## Table of band gaps for crystals with the cubic perovskite structure

For 9 crystals with the cubic perovskite structure, the band gaps were calculated with G0W0@PBE, using ABINIT 10.8.3, and are collected in the following table. Structural relaxation had been carried out beforehand with PBEsol. The mean atomic mass in the table was not calculated but follows from the formula of each crystal.

| crystal | band gap (eV) | mean atomic mass (u) |
|---|---|---|
| TlPbBr3 | 2.267 | 130 |
| NaPbI3 | 1.888 | 122 |
| RbPbBr3 | 2.457 | 106 |
| BaAgF3 | 2.192 | 60 |
| LaGaO3 | 4.283 | 51 |
| BaTiO3 | 3.034 | 47 |
| SrZrO3 | 4.931 | 45 |
| CsMgF3 | 10.504 | 43 |
| ScGaO3 | 2.687 | 33 |

A tendency can be seen for the mean atomic mass to be lower where the band gap is larger. This does not hold for LaGaO3 and ScGaO3. The band gap of LaGaO3 is larger (4.283 eV against 2.687 eV), but its mean atomic mass is higher, at 51 u against 33 u.

The largest band gap in the table is found for CsMgF3 (10.504 eV), and the smallest for NaPbI3 (1.888 eV). A mean band gap of 2.204 eV is found for the 3 crystals that contain lead, compared with 4.605 eV for the rest.